8 magnesium-doped crystals were calculated with PBEsol in VASP 6.6.1. The table gives their distance to the site's neighbours, substitution energy and change in volume per atom.

| crystal | crystal structure | defect | mean distance to neighbours (Å) | substitution energy (eV) | change in volume (%) |
|---|---|---|---|---|---|
| AlGa2In3Sb6 | P3m1 | Mg-doped, cell of 36 atoms | 2.752 | 0.0 | -0.389 |
| LiAlO2 | P4_12_12 | Mg-doped, cell of 32 atoms | 2.009 | 1.8 | 2.955 |
| AlN | rock salt | Mg-doped, cell of 54 atoms | 2.097 | 2.2 | 0.687 |
| Zn2GaCuSe4 | I-42m | Mg-doped, cell of 32 atoms | 2.560 | -0.6 | 2.967 |
| Al | I4/mmm | Mg-doped, cell of 36 atoms | 2.876 | 0.1 | 0.878 |
| Na3Sb | P6_3/mmc | Mg-doped, cell of 24 atoms | 3.336 | 1.0 | -0.243 |
| Cu2Sb | P4/nmm | Mg-doped, cell of 24 atoms | 2.747 | 0.1 | 2.109 |
| CsBi2 | cubic Laves | Mg-doped, cell of 24 atoms | 3.306 | 0.3 | -0.903 |

As a rule, the entries with larger distances to the site's neighbours show smaller changes in volume per atom. Counterexample: Mg-doped Cu2Sb, distance to the site's neighbours 2.747 Å, change in volume per atom 2.109 %, against Mg-doped AlN, distance to the site's neighbours 2.097 Å, change in volume per atom 0.687 %. The distance to the site's neighbours is larger for Mg-doped Cu2Sb, the change in volume per atom larger.